Crystals that contain oxygen and their band gaps

So far, 7 crystals that contain oxygen have been calculated with LDA in VASP, and their band gaps are listed in the table. As input, the calculations used structures previously relaxed with rVV10. The mean atomic mass is not a calculated result but follows from the formula.

| crystal | structure | band gap (eV) | mean atomic mass (u) |
|---|---|---|---|
| Re3WO12 | Pmm2 | 0.000 | 58.4 |
| SnO | wurtzite | 1.234 | 67.4 |
| NbPb2SbO6 | Pmm2 | 0.611 | 72.5 |
| Pt4SeS3O4 | P3m1 | 0.417 | 85.0 |
| SnPbO2 | Cmc2_1 | 1.366 | 89.5 |
| SnPb3O4 | I4mm | 0.872 | 100.5 |
| PbO | Pbcm | 1.830 | 111.6 |

Crystals with a higher mean atomic mass mostly have a larger band gap as well, though not in every case. For Pt4SeS3O4 and SnO, things go the other way: Pt4SeS3O4 leads in mean atomic mass with 85.0 u against 67.4 u, but its band gap is smaller, at 0.417 eV compared with 1.234 eV. As is usual for LDA, the band gaps here are likely smaller than measured ones.